# Crystals that contain oxygen: mean nearest-neighbour distance and minimum optical phonon frequency

The following table covers 10 crystals that contain oxygen. Their mean nearest-neighbour distance and minimum optical phonon frequency are not measured values but results of CHGNet 0.3.0 calculations that I carried out with the chgnet package.

```
crystal      structure  mean nearest-neighbour distance (Å)  min. optical phonon at Γ (cm⁻¹)
WSi3Pb3O12          R3                                 1.79                               34
CaVSeO2           Amm2                                 2.17                             -331
Sr3HfTi2O9      P4/mmm                                 2.14                             -133
TiSiO4            Cmmm                                 1.83                              -90
LaPrV2O6        P4/mmm                                 2.14                             -127
Ca2TiGeO6       P4/mmm                                 2.05                              -30
La2TiCdO6        Fm-3m                                 2.14                             -314
HfTiO4           P-4m2                                 1.98                             -109
ZrO2          P4_2/mnm                                 2.13                              112
K2La2Sn3O10     I4/mmm                                 2.17                             -116
```

Where one crystal has a larger mean nearest-neighbour distance than another, its minimum optical phonon frequency is in most cases lower. The tendency does not hold for ZrO2 and TiSiO4. The mean nearest-neighbour distance is 2.13 Å for ZrO2 and 1.83 Å for TiSiO4, so it is larger for ZrO2, whereas the minimum optical phonon frequency of ZrO2 (112 cm⁻¹) is higher than that of TiSiO4 (-90 cm⁻¹). A similar mean nearest-neighbour distance need not mean a similar minimum optical phonon frequency. La2TiCdO6 and ZrO2 have mean nearest-neighbour distances of 2.14 Å and 2.13 Å, but minimum optical phonon frequencies of -314 cm⁻¹ and 112 cm⁻¹.

The phonon frequencies are tabulated below. By the usual convention, a negative value marks an imaginary frequency, which indicates that the structure is not stable in this arrangement. Not all of these crystals are necessarily possible to make, and calculations of this kind do not settle the question. Some exist only on paper.